**Calculated net spin moment per atom and band gap of crystals that contain chromium**

The following values of net spin moment per atom and band gap were obtained from rSCAN calculations in GPAW 26.7.0 for 8 crystals that contain chromium. All calculations use crystal structures that had previously been relaxed with PBE.

| crystal | structure | net moment per atom (μB) | band gap (eV) |
|---|---|---|---|
| K6CrIrF12 | R-3m | 0.150 | 2.93 |
| K6CrRhF12 | R-3m | 0.150 | 2.69 |
| CrFe3O6 | R3 | 0.200 | 0.92 |
| Hf2CrN3 | P-3m1 | 0.372 | 0.00 |
| TiCr2Ge6 | C222 | 0.382 | 0.00 |
| Cr4InCuS8 | F-43m | 0.857 | 0.36 |
| Cr2F5 | C2/c | 1.000 | 0.64 |
| Cr2AsP | P-6m2 | 1.336 | 0.00 |

On the whole, a larger net spin moment per atom goes together with a smaller band gap in this table. An exception is found in Cr2F5 and Hf2CrN3: although the net spin moment per atom of Cr2F5 is larger (1.000 μB against 0.372 μB), its band gap is larger than that of Hf2CrN3 (0.64 eV against 0.00 eV).